We calculated the band gaps of 12 crystals that contain silver. The method was PBE0, and the program was the unnamed code. The results fill the table below. The crystal structures were relaxed beforehand with a different method, PBEsol. No calculation went into the mean atomic mass. The formula determines it.

\begin{tabular}{lrrr}
\hline
crystal & structure & mean atomic mass (u) & band gap (eV) \\
\hline
Li4AgBr2Cl3 & Immm & 40.18 & 5.2 \\
Nb4Ag2O11 & C2/m & 44.90 & 3.8 \\
KAg2Cl3 & Immm & 60.20 & 3.8 \\
Na2Li2AgBr2Cl3 & Imm2 & 43.39 & 5.2 \\
NaLi3AgBr2Cl3 & Imm2 & 41.78 & 5.3 \\
LuV4AgO12 & P-1 & 37.70 & 3.4 \\
AlAgO2 & R-3m & 41.71 & 3.1 \\
Na4AgBr2Cl3 & Immm & 46.60 & 5.0 \\
Na3LiAgBr2Cl3 & Imm2 & 44.99 & 5.1 \\
NaAl3Ag2O6 & C2/m & 34.64 & 3.7 \\
CeYAg2Se4 & C2/m & 95.08 & 3.0 \\
Na2Al3AgO6 & C2/m & 27.57 & 4.6 \\
\hline
\end{tabular}

The band gap ranges from 3.0 eV for CeYAg2Se4 up to 5.3 eV for NaLi3AgBr2Cl3. Does the mean atomic mass follow the band gap here? Not in any clear way. Split the table in two. The 5 crystals that contain bromine average 5.2 eV in band gap, the rest 3.6 eV.